Data set of crystals that contain nitrogen with volume per atom and formation energy

In this table, 12 crystals that contain nitrogen appear with their volume per atom and formation energy. None of the numbers were measured. All were calculated with PBEsol in VASP 6.6.1.

```
crystal     structure  volume per atom (Å³)  formation energy (eV/atom)
BaSrIN            R3m                  28.5                       -1.21
NbWBr2N2        P-6m2                  15.1                        0.02
AlGa4PN4         Imm2                  12.7                       -0.55
Zr4Hf2CN5        C2/m                  11.8                       -1.84
Li3GaN2      I4_1/amd                  11.3                       -0.40
Y2Sc2BN5          R3m                  11.2                       -1.19
Zr2HfTiN4       I-4m2                  11.1                       -1.93
YGa3InN5         Imm2                  11.1                       -0.37
HfFeNO            R3m                  10.8                       -1.54
HfRuN2          P-3m1                  10.8                       -0.49
HfNb2Mo2N5       I4mm                  10.5                       -1.04
Ta2CrCN2         Imm2                  10.1                       -0.79
```

As far as this table goes, formation energy does not follow volume per atom in any clear way. For Li3GaN2 the volume per atom is 11.3 Å³, for Zr2HfTiN4 it is 11.1 Å³, almost the same. The formation energy differs clearly, with -0.40 eV/atom for Li3GaN2 and -1.93 eV/atom for Zr2HfTiN4. The largest volume per atom in the table belongs to BaSrIN, at 28.5 Å³, and the smallest to Ta2CrCN2, at 10.1 Å³. As with any set of calculations of this kind, it remains open whether every crystal can be made. Some are known only on paper.